The outward shift of the neighbours and maximum shift of a host atom of 11 oxygen vacancies were computed in UPET at the PET-OMAD-S level and are listed here.

| crystal | crystal structure | defect | mean outward shift of neighbours (Å) | max. shift of a host atom (Å) |
|---|---|---|---|---|
| SiO2 | C222_1 | O vacancy (site 2 of 3), cell of 35 atoms | -0.47 | 0.960 |
| SiGeSn2O8 | Immm | O vacancy (next to 1 Ge, 1 Si and 1 Sn), cell of 23 atoms | -0.17 | 0.741 |
| RuWO4 | P-42_1m | O vacancy (next to 1 Ru and 2 W), cell of 23 atoms | -0.16 | 0.310 |
| ReWO6 | P4/mmm | O vacancy (next to 1 Re and 1 W), cell of 31 atoms | 0.18 | 0.205 |
| IrO2 | P4_2/mnm | O vacancy, cell of 23 atoms | -0.12 | 0.173 |
| CaWO4 | I4_1/a | O vacancy, cell of 23 atoms | -0.06 | 0.163 |
| RuO2 | P4_2/mnm | O vacancy, cell of 23 atoms | -0.07 | 0.108 |
| ZrHfO4 | P2_1/m | O vacancy (site 3 of 4), cell of 23 atoms | -0.05 | 0.095 |
| HfO2 | Pca2_1 | O vacancy (3-fold site), cell of 23 atoms | -0.05 | 0.093 |
| Y2Ti2O7 | Fd-3m | O vacancy (next to 4 Y), cell of 43 atoms | 0.00 | 0.092 |
| ReO3 | ReO3 type | O vacancy, cell of 31 atoms | 0.06 | 0.069 |

Where the maximum shift of a host atom is larger, the outward shift of the neighbours is usually smaller. Compare the O vacancy in ReWO6 with the O vacancy in ZrHfO4: the maximum shift of a host atom is 0.205 Å against 0.095 Å, while the outward shift of the neighbours is 0.18 Å against -0.05 Å, so the O vacancy in ReWO6 has the larger outward shift of the neighbours despite the larger maximum shift of a host atom. Of all entries, the O vacancy in ReWO6 reaches the largest outward shift of the neighbours (0.18 Å) and the O vacancy in SiO2 the smallest (-0.47 Å).